### Mean nearest-neighbour distance and density of states near the Fermi level of crystals of two elements

For this exercise I calculated the mean nearest-neighbour distance and density of states near the Fermi level of 17 crystals of two elements with PBEsol, running Quantum ESPRESSO, and collected the results in the table below. Unlike the other columns, the mean atomic mass needs no calculation beyond the formula.

```
crystal             mean nearest-neighbour distance (Å)  mean atomic mass (u)  DOS within 0.2 eV of the Fermi level (states/eV per atom)
WPb2 (P6_222)                                    2.9547                199.41                                                      0.621
Ir7W (Fm-3m)                                     2.7165                191.17                                                      0.638
NiHg3 (Cu3Au type)                               2.9449                165.12                                                      0.480
InBi (P4/nmm)                                    3.1346                161.90                                                      0.270
RhBi (NiAs type)                                 2.7653                155.94                                                      0.619
CrPb2 (P6_222)                                   3.1585                155.47                                                      0.617
AuSe (C2/m)                                      2.4659                137.97                                                      0.177
TiHg (P4/nmm)                                    2.8274                124.23                                                      1.032
SrLa (CsCl type)                                 3.7916                113.27                                                      1.724
WP (zinc blende)                                 2.3255                107.41                                                      1.411
WP (wurtzite)                                    2.3890                107.41                                                      0.655
Ni3Pt (Pmmm)                                     2.4680                 92.79                                                      1.554
CuRu2 (CdI2 type)                                2.5935                 88.56                                                      1.100
ReB2 (P6_3/mmc)                                  1.9526                 69.28                                                      0.212
Al3Ir (Cu3Au type)                               2.7173                 68.29                                                      0.267
MnN (rock salt)                                  2.0245                 34.47                                                      0.602
Si3C (P-4m2)                                     2.0503                 24.07                                                      0.150
```

The mean nearest-neighbour distance ranges from 1.9526 Å for ReB2 up to 3.7916 Å for SrLa. Crystals with a larger mean nearest-neighbour distance mostly have a higher mean atomic mass as well. Compare SrLa with Ir7W: with mean nearest-neighbour distance values of 3.7916 Å and 2.7165 Å, the mean nearest-neighbour distance of SrLa is larger. Its mean atomic mass, however, is lower, at 113.27 u against 191.17 u.